# Density and lattice parameter a of crystals of space group P-3m1 that contain fluorine

The table contains 6 crystals of space group P-3m1 that contain fluorine. For each crystal it shows the density and lattice parameter a, calculated with r2SCAN+D3(BJ) in VASP.

| crystal | density (g/cm³) | a (Å) |
|---|---|---|
| TiSb2O6F2 | 4.7 | 5.894 |
| Rb2GeF6 | 4.3 | 5.802 |
| K2GeF6 | 3.6 | 5.581 |
| TiAs2O6F2 | 3.7 | 5.492 |
| TiP2O6F2 | 3.0 | 5.235 |
| TiN2O6F2 | 2.9 | 4.884 |

As a rule of thumb for this table, the larger the lattice parameter a, the higher the density. Not every pair of crystals follows it. K2GeF6 and TiAs2O6F2 do not follow this tendency. K2GeF6 has the larger lattice parameter a (5.581 Å against 5.492 Å), but its density is lower (3.6 g/cm³ against 3.7 g/cm³). Consider the series TiN2O6F2 4.884 Å, TiP2O6F2 5.235 Å, TiAs2O6F2 5.492 Å, TiSb2O6F2 5.894 Å. One element is replaced by the next one down the same group, and each time the lattice parameter a increases. TiSb2O6F2 has the largest lattice parameter a, 5.894 Å. TiN2O6F2 has the smallest, 4.884 Å.